**Density of states near the Fermi level and maximum atomic spin moment for a set of point defects in crystals that contain copper: calculated values**

For 17 point defects in crystals that contain copper, the density of states near the Fermi level and maximum atomic spin moment were calculated with LDA using SIESTA 5.4.2. The results are collected in the following table. Prior to these calculations, all structures were relaxed with PBEsol.

| crystal | crystal structure | defect | DOS within 0.4 eV of the Fermi level (states/eV per atom) | max. spin moment of an atom (μB) |
|---|---|---|---|---|
| Cr2CuS4 | spinel | Pt-doped, cell of 28 atoms | 0.371 | 2.7 |
| CuAu3 | P4/mmm | Co-doped, cell of 32 atoms | 0.380 | 1.5 |
| Al2CuRu | Cmme | Co-doped, cell of 32 atoms | 0.544 | 0.9 |
| Cu3Sn | P6_3/mmc | Fe-doped, cell of 24 atoms | 0.357 | 2.3 |
| Co4Cu3 | P3m1 | 16.7% Ni | 0.950 | 1.5 |
| Ti3AlCu6 | Amm2 | 16.7% Co | 0.700 | 0.0 |
| NiCu | WC type | 12.5% Co | 1.137 | 1.6 |
| CoNi2Cu3 | P3m1 | 25% Ga | 0.820 | 1.5 |
| MnCuO2 | C2/m | Cd-doped, cell of 36 atoms | 0.372 | 3.6 |
| MnCuSb | I-4m2 | O interstitial, cell of 25 atoms | 0.463 | 3.9 |
| Mn2Cu2SbAs | P4mm | Cu vacancy, cell of 23 atoms | 0.645 | 3.5 |
| Sr2CoCu2S2O2 | I4/mmm | Ni-doped, cell of 36 atoms | 0.525 | 1.7 |
| InCuSnO4 | Imma | In vacancy, cell of 27 atoms | 0.425 | 0.0 |
| CdCuO2 | P3m1 | 25% Fe | 0.591 | 3.7 |
| Co2Cu | P-3m1 | 12.5% Fe | 0.967 | 2.2 |
| Cr4FeCuS8 | F-43m | 12.5% P | 0.626 | 2.9 |
| Cs2CuF6 | Fm-3m | N interstitial, cell of 37 atoms | 0.482 | 0.7 |

Sorting the crystals by maximum atomic spin moment does not bring out any consistent trend in the density of states near the Fermi level. The 3 crystals that contain manganese have a mean maximum atomic spin moment of 3.7 μB, compared with 1.7 μB for the remaining ones.